Table of band gaps for crystals of space group P4/mmm that contain oxygen

This table holds calculated band gaps for 11 crystals of space group P4/mmm that contain oxygen. The method was HSE06, run in the unnamed plane-wave code. The geometries were not relaxed in these runs. They had been relaxed with PBE before. Mean atomic mass depends only on the formula. It is not a result of the calculations.

```
crystal     mean atomic mass (u)  band gap (eV)
CaHf2PbO6                  70.03          4.153
Ba2TaGaO6                  62.13          2.643
Ba2VSbO6                   54.34          0.000
NdGdV2O6                   49.94          0.000
LiZr2BiO6                  49.44          3.056
K2IrMoO6                   46.24          0.000
Ba2SrTi3O9                 43.32          3.142
K2RuMoO6                   37.12          0.000
KScNb2O6                   36.59          0.000
BaTiAl2O6                  33.52          1.272
KScTi2O6                   27.58          2.841
```

Knowing the mean atomic mass of a crystal in this table says little about its band gap. NdGdV2O6 and LiZr2BiO6 have nearly the same mean atomic mass, 49.94 u and 49.44 u. Their band gap differs clearly, 0.000 eV against 3.056 eV.